### Comparison of defect formation energy, density of states near the Fermi level and maximum shift of a host atom across point defects in crystals that contain carbon

For 18 point defects in crystals that contain carbon, we calculated the defect formation energy, density of states near the Fermi level and maximum shift of a host atom with r2SCAN in VASP, and the results are collected below.

```
crystal	crystal structure	defect	defect formation energy (eV)	DOS within 0.4 eV of the Fermi level (states/eV per atom)	max. shift of a host atom (Å)
SiGe2C	P-4m2	C-on-Si antisite, cell of 32 atoms	0.5	0.0	0.264
Ge5C	P3m1	He interstitial, cell of 25 atoms	0.9	0.1	0.070
YB2C2	P4/mbm	B vacancy, cell of 39 atoms	2.6	0.1	0.222
Zr3TiC4	Pm-3m	Ti-on-Zr antisite, cell of 32 atoms	0.3	0.1	0.052
ZrHf3C2N2	Pmm2	Hf vacancy (site 2 of 3), cell of 31 atoms	4.9	0.2	0.133
Hf3TiC2N2	R3m	Hf vacancy (site 1 of 3), cell of 31 atoms	5.7	0.2	0.126
SrHfB2C2	P-3m1	Hf vacancy, cell of 23 atoms	1.4	0.2	0.071
Si3C	P-4m2	Si vacancy (next to 2 C), cell of 31 atoms	1.4	0.2	0.498
Hf4CN3	Cmmm	Hf vacancy (next to 1 C and 5 N), cell of 31 atoms	2.6	0.2	0.128
Ge2Sn5C3	P3m1	Sn vacancy (site 1 of 5), cell of 29 atoms	3.8	0.3	0.482
Ti2CN	R-3m	Ti vacancy (next to 6 C), cell of 31 atoms	7.7	0.3	0.074
TiTa2NbC4	R3m	Ti vacancy, cell of 31 atoms	6.4	0.3	0.078
TaSiC2	R3m	Ta-on-Si antisite, cell of 28 atoms	-0.4	0.3	0.182
NbSiC2	P6_3mc	C-on-Si antisite, cell of 32 atoms	4.4	0.3	0.371
TiMo3CN3	P3m1	Ti-on-Mo antisite (site 3 of 3), cell of 32 atoms	-2.0	0.3	0.019
TaC	NiAs type	O interstitial, cell of 37 atoms	0.0	0.3	0.392
TaW2C3	P-6m2	W vacancy, cell of 23 atoms	6.0	0.4	0.127
TiTaC	P3m1	Ti-on-Ta antisite, cell of 27 atoms	0.0	0.7	0.023
```

The defect formation energy is highest for the Ti vacancy in Ti2CN and lowest for the Ti-on-Mo antisite in TiMo3CN3, at 7.7 eV and −2.0 eV respectively. The table shows no clear relationship between the defect formation energy and the maximum shift of a host atom. All defects are taken as neutral, with energies referred to the pure elements for any atoms added or removed.